## Minimum direct gaps of crystals that contain vanadium

Here we have 6 crystals that contain vanadium, and the table gives their minimum direct gaps as we calculate them with AM05 in SIESTA 5.4.2. We don't relax the structures in these runs. That step uses PBE, a different method, and happens first. The formula alone fixes the mean atomic mass, so that column needs no calculation.

```
crystal	structure	minimum direct gap (eV)	mean atomic mass (u)
VCoSi	half-Heusler	1.0	45.99
TaVO5	Pmn2_1	1.8	44.56
VInO4	Cmmm	0.5	38.29
VPb2SbO6	Amm2	1.6	68.31
VGaO4	Cmmm	0.4	30.78
VAlO4	Cmmm	0.2	23.65
```

If we compare any two crystals, the one with the higher mean atomic mass most often has the larger minimum direct gap as well. Take VCoSi and TaVO5. The mean atomic mass of VCoSi is higher, 45.99 u against 44.56 u, but its minimum direct gap, 1.0 eV, is smaller than that of TaVO5, 1.8 eV. The minimum direct gap increases all the way along this series, where only one element moves down its group: VAlO4 0.2 eV, VGaO4 0.4 eV, VInO4 0.5 eV.